**Calculated formation energy and effective electron mass for crystals that contain antimony**

This covers 11 crystals that contain antimony. The formation energy and effective electron mass in the table were all obtained from PBEsol calculations in VASP.

| crystal | structure | formation energy (eV/atom) | electron mass (mₑ) |
|---|---|---|---|
| Al4Bi2SbAs | P-42m | -0.0493 | 0.03 |
| Al3GaGeSb2Te | Cm | -0.1268 | 0.14 |
| Al4InSb4P | I-4 | -0.1713 | 0.31 |
| BiSbSe3 | C2 | -0.2318 | 0.17 |
| Al4InSb2P3 | Cm | -0.2831 | 0.36 |
| HfFe2MoSb2 | R3m | -0.3423 | 0.41 |
| K2LiSbI6 | Fm-3m | -1.0912 | 0.33 |
| Ca4Sb2O | I4/mmm | -1.6824 | 0.20 |
| Li3SbO4 | I4/mmm | -1.8977 | 0.59 |
| TaSbO5 | Amm2 | -2.1055 | 0.47 |
| BaTaSbO6 | F-43m | -2.4524 | 0.36 |

The effective electron mass and the formation energy tend to move in opposite directions here. Where the effective electron mass is larger, the formation energy is usually lower. It doesn't hold for Al4InSb2P3 and Ca4Sb2O. With 0.36 mₑ against 0.20 mₑ, Al4InSb2P3 has the larger effective electron mass of the two, yet its formation energy (-0.2831 eV/atom) is higher than that of Ca4Sb2O (-1.6824 eV/atom). Averaged over the 4 crystals that contain oxygen, the formation energy is -2.0345 eV/atom, compared with -0.3280 eV/atom for the others.